Calculations with HSE06 in the unnamed plane-wave code gave the mean nearest-neighbour distance and longitudinal speed of sound of the 8 crystals of space group P-62m listed here.

| crystal | mean nearest-neighbour distance (Å) | longitudinal speed of sound (km/s) |
|---|---|---|
| NbMoSi | 2.551 | 7.234 |
| Zr3Al3NiCu2 | 2.556 | 6.216 |
| HfMoSi | 2.618 | 5.574 |
| Zr3Al3Cu2Rh | 2.584 | 5.951 |
| TaMoSi | 2.549 | 6.268 |
| Ta6As5P | 2.575 | 5.436 |
| Zr3Al3Cu2Pd | 2.613 | 6.024 |
| Zr3Al3Cu2Pt | 2.614 | 5.791 |

At 2.618 Å, HfMoSi showed the largest mean nearest-neighbour distance of the table. TaMoSi showed the smallest mean nearest-neighbour distance, at 2.549 Å. As a tendency, the mean nearest-neighbour distance was smaller for crystals with a higher longitudinal speed of sound. Against this tendency, the mean nearest-neighbour distance of Zr3Al3Cu2Pd (2.613 Å) was larger than that of Ta6As5P (2.575 Å), even though its longitudinal speed of sound was higher (6.024 km/s against 5.436 km/s).